Here we compare 12 point defects in crystals that contain aluminium by their change in volume per atom and distance to the site's neighbours. All values come from calculations with GFN1-xTB in tblite 0.8.0.

| crystal | crystal structure | defect | change in volume (%) | mean distance to neighbours (Å) |
|---|---|---|---|---|
| AlGa2As2P | P3m1 | 12.5% Si | 0.39 | 2.376 |
| AlP | Imm2 | As-doped, −1% biaxial strain in the (110) plane, cell of 32 atoms | −0.06 | 2.436 |
| Al2Ga2SbAs3 | P-4m2 | Se-doped, cell of 32 atoms | 0.68 | 2.452 |
| Al3Ga4As7 | C2 | Zn-doped, cell of 28 atoms | 0.19 | 2.553 |
| AlGa2BAs4 | P3m1 | Cd-doped, cell of 72 atoms | 0.64 | 2.554 |
| AlInP2 | I-4m2 | Zn-doped, cell of 32 atoms | 0.96 | 2.563 |
| GaAlAs2 | Cm | 11.1% Ge | 1.12 | 2.567 |
| Al3Ga3As2P4 | Pmm2 | Sb-doped, cell of 24 atoms | 1.49 | 2.599 |
| Al3BAs4 | Amm2 | Zn-doped, cell of 32 atoms | 3.00 | 2.619 |
| GaAl3As4 | Pm | 8.33% Ge | 0.43 | 2.627 |
| Al2Ga3As2P3 | Cm | 16.7% Hg | 1.75 | 2.671 |
| Ga3AlAs4 | Cm | Pb-doped, cell of 32 atoms | 1.68 | 2.795 |

When we move to crystals whose change in volume per atom is larger, the distance to the site's neighbours mostly becomes larger too. Zn-doped AlInP2 runs against this tendency: its change in volume per atom is larger than that of GaAl3As4 with 8.33% Ge (0.96 % against 0.43 %), yet its distance to the site's neighbours is smaller (2.563 Å against 2.627 Å). Zn-doped Al3BAs4 and Pb-doped Ga3AlAs4 also break the tendency: Zn-doped Al3BAs4 has the larger change in volume per atom, 3.00 % against 1.68 %, but its distance to the site's neighbours of 2.619 Å is smaller than the 2.795 Å of Pb-doped Ga3AlAs4. The smallest distance to the site's neighbours belongs to AlGa2As2P with 12.5% Si (2.376 Å), the largest distance to the site's neighbours to Pb-doped Ga3AlAs4 (2.795 Å).